Crystals that contain copper: calculated density, maximum zone-centre phonon frequency without LO shift and volume per atom

Listed here are 10 crystals that contain copper together with their density, maximum zone-centre phonon frequency without LO shift and volume per atom, as calculated in MACE at the MACE-MPA-0 level. Unlike the other columns, the mean atomic mass is fixed by the formula and was not calculated.

```
crystal       structure  density (g/cm³)  mean atomic mass (u)  max. phonon at Γ, no LO shift (cm⁻¹)  volume per atom (Å³)
CuPd3Sn2Bi2        Pmm2              9.9                   130                                   181                  21.8
Cu3Au3Sn5Sb        P3m1              9.5                   125                                   201                  21.7
InCoNiCu          F-43m              9.1                    74                                   204                  13.5
Cu3Si        Cu3Au type              7.5                    55                                   259                  12.0
SrHfCuO4           I4mm              7.3                    56                                   633                  12.7
ZrCu          CsCl type              7.3                    77                                   133                  17.5
YCu3Au2O6          C2/m              6.9                    64                                   658                  15.3
GaNi4CuSe8        F-43m              6.2                    71                                   235                  19.2
ZnCuO2            P-6m2              5.9                    40                                   418                  11.4
NaLiCu2O4           P-1              4.1                    28                                   625                  11.1
```

The maximum zone-centre phonon frequency without LO shift is highest for YCu3Au2O6, at 658 cm⁻¹, and lowest for ZrCu, at 133 cm⁻¹. Crystals with a higher mean atomic mass generally have a lower maximum zone-centre phonon frequency without LO shift, though not without exception. YCu3Au2O6 and ZnCuO2 run against this trend. The mean atomic mass of YCu3Au2O6 is higher (64 u versus 40 u), while its maximum zone-centre phonon frequency without LO shift is higher (658 cm⁻¹ versus 418 cm⁻¹).